We calculated the formation energy, volume per atom and density of 9 crystals of space group Cm. The calculations used PBEsol and were run in GPAW.

```json
[
  {"crystal": "Sr3CdSiGe4", "formation energy (eV/atom)": -0.445, "volume per atom (Å³)": 24.39, "density (g/cm³)": 5.2},
  {"crystal": "Si8GeSn3", "formation energy (eV/atom)": 0.122, "volume per atom (Å³)": 23.47, "density (g/cm³)": 3.9},
  {"crystal": "HfNbC", "formation energy (eV/atom)": -0.604, "volume per atom (Å³)": 14.76, "density (g/cm³)": 10.6},
  {"crystal": "Zn2Be2Te3S", "formation energy (eV/atom)": -0.478, "volume per atom (Å³)": 22.58, "density (g/cm³)": 5.2},
  {"crystal": "Ca2Si2As3Br3", "formation energy (eV/atom)": -0.693, "volume per atom (Å³)": 26.87, "density (g/cm³)": 3.7},
  {"crystal": "GaAlAs2", "formation energy (eV/atom)": -0.361, "volume per atom (Å³)": 22.99, "density (g/cm³)": 4.5},
  {"crystal": "Al2GaSb2As5", "formation energy (eV/atom)": -0.061, "volume per atom (Å³)": 24.95, "density (g/cm³)": 4.9},
  {"crystal": "MgZn2CdTe4", "formation energy (eV/atom)": -0.482, "volume per atom (Å³)": 30.64, "density (g/cm³)": 5.3},
  {"crystal": "Ge3Sn", "formation energy (eV/atom)": 0.044, "volume per atom (Å³)": 25.65, "density (g/cm³)": 5.4}
]
```

No clear link between the density and the formation energy appears in these results. Of all crystals in the table, Si8GeSn3 has the highest formation energy and Ca2Si2As3Br3 the lowest.